### A table of density of states near the Fermi level and defect formation energy for carbon interstitials

Below are 12 carbon interstitials. For each one the table gives the density of states near the Fermi level and defect formation energy, as calculated with PBEsol in the unnamed plane-wave code.

| crystal | crystal structure | defect | DOS within 0.4 eV of the Fermi level (states/eV per atom) | defect formation energy (eV) |
|---|---|---|---|---|
| ThZn4 | I4/mmm | C interstitial, −1.5% biaxial strain in the (001) plane, cell of 26 atoms | 0.484 | 1.5 |
| Ti3TaSi8 | Cm | C interstitial, cell of 25 atoms | 0.366 | 2.5 |
| FeP | Pnma | C interstitial, cell of 33 atoms | 0.462 | 3.8 |
| Si4GeSn2C5 | Cm | C interstitial, cell of 37 atoms | 0.110 | 3.7 |
| TaNb2SiC4 | P3m1 | C interstitial, cell of 33 atoms | 0.351 | 1.5 |
| FeCu2SnSe4 | I-42m | C interstitial, cell of 33 atoms | 0.434 | 3.2 |
| W3MoSi8 | P2/m | C interstitial, cell of 25 atoms | 0.164 | 4.4 |
| RuO2 | rutile | C interstitial, cell of 25 atoms | 0.494 | 3.3 |
| PaN | rock salt | C interstitial, cell of 33 atoms | 0.882 | 3.0 |
| W2C | Pbcn | C interstitial, cell of 25 atoms | 0.490 | 1.8 |
| Tl2Au | I4/mcm | C interstitial, cell of 25 atoms | 0.395 | 3.8 |
| Zr2W2C3 | R3m | C interstitial, cell of 29 atoms | 0.352 | 0.2 |

Of all entries, the C interstitial in PaN has the highest density of states near the Fermi level at 0.882 states/eV per atom, and the C interstitial in Si4GeSn2C5 has the lowest density of states near the Fermi level at 0.110 states/eV per atom. Knowing the density of states near the Fermi level of a crystal in this set tells you little about its defect formation energy. For the defects, charge is zero, and energies are for exchanging atoms with the pure elements.